## The estimated Vickers hardness and Grüneisen parameter of crystals of three elements

The table below lists the estimated Vickers hardness and Grüneisen parameter of 13 crystals of three elements, calculated with PBEsol in VASP 6.6.1. Unlike the other columns, the mean atomic mass is obtained from the formula rather than from the calculations.

```
crystal           estimated Vickers hardness (GPa)  mean atomic mass (u)  Grüneisen parameter at 300 K
Ga3BN4 (P-43m)                               20.87                    35                         0.953
B3PN2 (Imm2)                                 37.97                    15                         0.888
B2SbP (P-4m2)                                16.84                    44                         0.807
Ga3InP4 (I-42m)                               7.02                    56                         0.645
SiGe2Sn (P-4m2)                               6.04                    73                         0.644
AlGa3P4 (P-43m)                               7.70                    45                         0.641
Al2BAs3 (P3m1)                                7.08                    48                         0.619
In4Sb3As (P-43m)                              3.07                   112                         0.598
Al2BP3 (P3m1)                                 8.30                    26                         0.545
In4SbP3 (I-42m)                               4.32                    84                         0.539
Al4As3P (P-43m)                               6.18                    45                         0.517
Al4Sb3As (P-43m)                              4.66                    69                         0.501
Al4SbP3 (P-43m)                               6.05                    40                         0.487
```

With 0.953, the Grüneisen parameter of Ga3BN4 is the largest in the table. That of Al4SbP3, 0.487, is the smallest. Crystals with a larger Grüneisen parameter tend to have a higher estimated Vickers hardness as well. The trend does not hold for SiGe2Sn and Al2BP3. Although the Grüneisen parameter of SiGe2Sn is larger, at 0.644 compared with 0.545, its estimated Vickers hardness is lower: 6.04 GPa against 8.30 GPa. The 5 crystals that contain boron have a mean Grüneisen parameter of 0.762, while the others average 0.572.